This report covers 11 crystals that contain calcium. Their transverse speed of sound and band gap were obtained from PBEsol calculations carried out with the unnamed code.

| crystal | structure | transverse speed of sound (km/s) | band gap (eV) |
|---|---|---|---|
| BaCa3 | Fm-3m | 1.88 | 0.000 |
| Ca3SiS | Imma | 2.81 | 0.600 |
| Ca3Ag3SbP2 | P-62m | 2.69 | 0.000 |
| CaSiO3 | cubic perovskite | 6.20 | 3.931 |
| CaZn3Ga | I4mm | 2.22 | 0.000 |
| CaZnO2 | P3m1 | 2.42 | 1.375 |
| CaNiCl3 | cubic perovskite | 2.08 | 0.000 |
| SrCaCu2P2 | P-3m1 | 3.37 | 0.000 |
| BaCaHf2O6 | P4/mmm | 3.47 | 3.614 |
| Ba2SrCaAg4Bi4 | C2/m | 1.78 | 0.000 |
| CaTi2PbO6 | Pmm2 | 2.61 | 2.369 |

The transverse speed of sound spans the range from 1.78 km/s for Ba2SrCaAg4Bi4 to 6.20 km/s for CaSiO3. Crystals with a higher transverse speed of sound tend to have a larger band gap as well, though this is not a strict rule. An example that breaks the trend is SrCaCu2P2, which has a higher transverse speed of sound than CaZnO2 (3.37 km/s and 2.42 km/s) but a band gap that is smaller (0.000 eV and 1.375 eV).